**Films with (110) faces: calculated ionisation energy and minimum direct gap**

The table below lists ionisation energy and minimum direct gap for 20 films with (110) faces. All values were calculated with HSE06 in VASP 6.6.1. All structures had been relaxed with r2SCAN before these calculations.

| crystal | crystal structure | film | ionisation energy (eV) | minimum direct gap (eV) |
|---|---|---|---|---|
| K2O(110) | antifluorite | 6.7 Å | 3.264 | 1.97 |
| Ca2AuBi(110) | Heusler | 5.3 Å | 3.344 | 0.76 |
| ThPdSn(110) | half-Heusler | 14.2 Å | 3.613 | 0.37 |
| YPtSb(110) | half-Heusler | 9.2 Å | 3.724 | 0.22 |
| YAuSn(110) | half-Heusler | 4.7 Å | 3.924 | 0.79 |
| ScN(110) | zinc blende | 6.8 Å | 4.201 | 2.64 |
| NaH(110) | rock salt | 8.5 Å | 4.732 | 4.38 |
| GaSb(110) | zinc blende | 6.5 Å | 4.983 | 1.13 |
| Ga2GeS(110) | I-42d | 11.9 Å | 5.280 | 1.63 |
| HgTe(110) | zinc blende | 11.5 Å | 5.287 | 0.96 |
| CuI(110) | zinc blende | 10.5 Å | 5.601 | 2.93 |
| CdGeAs2(110) | I-42d | 4.3 Å | 5.722 | 1.58 |
| ZnO(110) | rock salt | 9.0 Å | 6.145 | 1.55 |
| AlP(110) | zinc blende | 13.5 Å | 6.181 | 2.16 |
| CuBr(110) | zinc blende | 8.1 Å | 6.229 | 2.89 |
| Cs2PtH3F3(110) | Fmm2 | 6.2 Å | 6.257 | 4.08 |
| AlN(110) | zinc blende | 6.2 Å | 6.545 | 3.97 |
| TiSnS4(110) | Imma | 10.0 Å | 6.830 | 1.73 |
| ThSiO4(110) | I4_1/amd | 10.1 Å | 8.078 | 5.81 |
| LaVO4(110) | I4_1/amd | 7.9 Å | 8.114 | 4.42 |

ThSiO4(110) shows the largest minimum direct gap in the table, at 5.81 eV, while YPtSb(110) shows the smallest, at 0.22 eV. The minimum direct gap and the ionisation energy broadly rise together: where the minimum direct gap is larger, the ionisation energy is mostly higher. An exception appears for NaH(110) and TiSnS4(110), where NaH(110) has the larger minimum direct gap (4.38 eV against 1.73 eV) but a lower ionisation energy (4.732 eV against 6.830 eV). NaH(110) and LaVO4(110) have nearly the same minimum direct gap (4.38 eV and 4.42 eV) but clearly different ionisation energies (4.732 eV and 8.114 eV).